The defect formation energy and density of states near the Fermi level of 16 point defects in crystals that contain niobium are shown below. They were computed with VASP at the PBEsol level.

```
crystal     crystal structure                                             defect  defect formation energy (eV)  DOS within 0.4 eV of the Fermi level (states/eV per atom)
NbAsP                    C2/m                 P-on-As antisite, cell of 36 atoms                         -0.26                                                       0.17
NbMo2               CdI2 type                Nb-on-Mo antisite, cell of 27 atoms                         -0.24                                                       0.57
HfTa2Nb3N6               Amm2  Nb-on-Ta antisite (site 2 of 2), cell of 24 atoms                         -0.22                                                       0.28
Nb2AlCu                  Pmmm                Nb-on-Cu antisite, cell of 32 atoms                          0.30                                                       0.65
HfNbCN                    R3m                Nb-on-Hf antisite, cell of 28 atoms                          1.18                                                       0.32
TiTaNbO6                 C2/m                Ta-on-Ti antisite, cell of 36 atoms                          1.22                                                       0.27
Hf2NbN3                  Immm                Nb-on-Hf antisite, cell of 30 atoms                          1.43                                                       0.32
Nb3MoN4                 P-6m2  Mo-on-Nb antisite (site 2 of 2), cell of 32 atoms                          1.89                                                       0.38
Nb2CS                P6_3/mmc                  C-on-S antisite, cell of 32 atoms                          2.03                                                       0.41
Ta2NbAl12W               Pmmm         Al vacancy (site 6 of 6), cell of 31 atoms                          2.11                                                       0.25
Nb2CO                    R-3m                        O vacancy, cell of 27 atoms                          3.01                                                       0.36
TaNbN2                  P-3m1                       Nb vacancy, cell of 35 atoms                          3.20                                                       0.33
Ta2NbSi6                 C222                       Nb vacancy, cell of 35 atoms                          3.95                                                       0.30
TaNbAsP                  Imm2                As-on-Ta antisite, cell of 36 atoms                          3.95                                                       0.33
Ta2NbC3                 P-3m1                   C interstitial, cell of 25 atoms                          5.42                                                       0.32
Ti3NbO8                  Cmmm          O vacancy (site 2 of 3), cell of 23 atoms                          5.55                                                       0.49
```

The Nb-on-Cu antisite in Nb2AlCu has the highest density of states near the Fermi level in the table (0.65 states/eV per atom). The lowest belongs to the P-on-As antisite in NbAsP (0.17 states/eV per atom). These crystals show no clear trend in the density of states near the Fermi level with the defect formation energy. The table holds 7 crystals that contain tantalum. The mean density of states near the Fermi level is 0.30 states/eV per atom for these and 0.41 states/eV per atom for the rest.

Only neutral defects are considered. The pure elements serve as the source and sink of the exchanged atoms.